# The density and lattice parameter a of crystals of space group I4/mmm that contain silicon, calculated

The table gives density and lattice parameter a for 8 crystals of space group I4/mmm that contain silicon, calculated with CHGNet 0.3.0 in the chgnet package. Unlike the other columns, mean atomic mass follows from the formula alone.

| crystal | density (g/cm³) | mean atomic mass (u) | a (Å) |
|---|---|---|---|
| LaAu2Si2 | 9.85 | 117.8 | 4.4067 |
| LaCu2Si2 | 6.22 | 64.4 | 4.2050 |
| LaIr2Si2 | 10.77 | 115.9 | 4.1196 |
| YIr2Si2 | 10.58 | 105.9 | 4.0711 |
| NbSi2 | 5.52 | 49.7 | 3.2594 |
| TaSi2 | 8.92 | 79.0 | 3.2432 |
| MoSi2 | 6.20 | 50.7 | 3.2147 |
| VSi2 | 4.67 | 35.7 | 3.1150 |

- The tendency is for the mean atomic mass to be higher in crystals whose lattice parameter a is larger.
- One exception: LaCu2Si2 has a larger lattice parameter a than YIr2Si2, 4.2050 Å against 4.0711 Å, but a lower mean atomic mass, 64.4 u against 105.9 u.
- Mean lattice parameter a: 4.2438 Å for the 3 crystals that contain lanthanum, 3.3807 Å for the rest.
- In the series VSi2 3.1150 Å, NbSi2 3.2594 Å, TaSi2 3.2432 Å, one element moves down a group, but the lattice parameter a does not change in one direction throughout.